Calculated maximum atomic spin moment and maximum gap near the Fermi level for point defects in crystals that contain nitrogen

For 9 point defects in crystals that contain nitrogen I calculated the maximum atomic spin moment and maximum gap near the Fermi level with mBJ, using VASP 6.6.1, and collected the results below. The geometries used here were relaxed with PBEsol first.

| crystal | crystal structure | defect | max. spin moment of an atom (μB) | max. gap near the Fermi level (eV) |
|---|---|---|---|---|
| Si3N4 | P6_3/m | S-doped, cell of 42 atoms | 0.0 | 3.31 |
| Si3Ge3N8 | C2 | In-doped, cell of 28 atoms | 0.2 | 3.17 |
| ZnGeN2 | R3m | Si-doped, −0.8% biaxial strain in the (0001) plane, cell of 28 atoms | 0.3 | 0.73 |
| Sc2GaN3 | Immm | C-doped, cell of 30 atoms | 0.3 | 1.28 |
| GaAl3N4 | P-43m | 25% C | 0.3 | 1.59 |
| ScAl2GaN4 | Pm | Cd-doped, cell of 32 atoms | 0.4 | 3.19 |
| AlB5N6 | R3 | N vacancy (site 1 of 4), cell of 47 atoms | 0.4 | 2.08 |
| Ge3N4 | I-43d | C-doped, cell of 28 atoms | 0.4 | 2.66 |
| AlBN2 | Pm | N interstitial, cell of 33 atoms | 0.5 | 1.59 |

Of all the crystals here, Si-doped ZnGeN2 has the smallest maximum gap near the Fermi level, 0.73 eV, and S-doped Si3N4 the largest, 3.31 eV. Within this table, knowing the maximum atomic spin moment doesn't help much in guessing the maximum gap near the Fermi level.